**Table of crystals of space group I-42m that contain oxygen with lattice parameter c, density and formation energy**

For 8 crystals of space group I-42m that contain oxygen I ran SevenNet-l3i5+D3(BJ) calculations in SevenNet 0.13.0. The table gives the resulting lattice parameter c, density and formation energy. The mean atomic mass follows from the formula alone.

| crystal | mean atomic mass (u) | c (Å) | density (g/cm³) | formation energy (eV/atom) |
|---|---|---|---|---|
| ZrHf2TiO8 | 52 | 10.44 | 7.9 | -3.3992 |
| LuScAl2O6 | 37 | 7.28 | 6.4 | -3.2870 |
| CaHf2PbO6 | 70 | 8.29 | 8.7 | -3.0363 |
| ScAl2BiO6 | 40 | 7.49 | 6.7 | -2.6745 |
| NaLaSn2O6 | 50 | 8.23 | 6.3 | -2.1980 |
| LuScIn2O6 | 55 | 7.88 | 7.1 | -2.1659 |
| Cs3TaO8 | 59 | 8.36 | 5.1 | -1.4958 |
| Rb3TaO8 | 47 | 8.06 | 4.6 | -1.4939 |

The lattice parameter c ranges from 7.28 Å for LuScAl2O6 to 10.44 Å for ZrHf2TiO8. Where the lattice parameter c is larger, the mean atomic mass is mostly higher as well.

ZrHf2TiO8 and CaHf2PbO6 go against this. ZrHf2TiO8 has the larger lattice parameter c (10.44 Å against 8.29 Å), yet its mean atomic mass is lower: 52 u against 70 u. I see one more departure in NaLaSn2O6 and LuScIn2O6. Although NaLaSn2O6 has the larger lattice parameter c at 8.23 Å (LuScIn2O6: 7.88 Å), the mean atomic mass of NaLaSn2O6 is lower, at 50 u compared with 55 u for LuScIn2O6.